Using revPBE in SIESTA 5.4.2, we computed the minimum direct gaps of 10 crystals of three elements. The table summarizes what came out. Keep in mind that the geometries come from an earlier relaxation with r2SCAN. Note for newcomers: the mean atomic mass column comes from the chemical formula, not from the calculations.

| crystal | mean atomic mass (u) | minimum direct gap (eV) |
|---|---|---|
| Zn2As2O7 (C2/m) | 35.7 | 2.70 |
| ZrNiO3 (R3c) | 39.6 | 1.44 |
| LuNbO4 (P-4m2) | 55.3 | 1.97 |
| CdSnO3 (R-3) | 55.8 | 1.36 |
| K6ZnSe4 (P6_3mc) | 56.0 | 2.02 |
| HfTiS4 (Pc) | 59.1 | 0.61 |
| Zn3Se2S (Cmc2_1) | 64.4 | 2.01 |
| KNbSe3 (R3m) | 73.8 | 0.68 |
| Rb2Pd3Se4 (Fddd) | 89.6 | 1.05 |
| Y4Sb2Te3 (P-43m) | 109.1 | 0.20 |

The minimum direct gap spans a range from 0.20 eV for Y4Sb2Te3 up to 2.70 eV for Zn2As2O7. In most rows, a larger minimum direct gap is paired with a lower mean atomic mass. Treat this as a tendency, not a rule. When K6ZnSe4 and ZrNiO3 are compared, the tendency is reversed: K6ZnSe4 has the larger minimum direct gap, 2.02 eV against 1.44 eV, yet its mean atomic mass is higher, 56.0 u against 39.6 u. Group the rows into the 3 crystals that contain zinc and the rest. The first group has a mean minimum direct gap of 2.24 eV, the second a mean of 1.04 eV.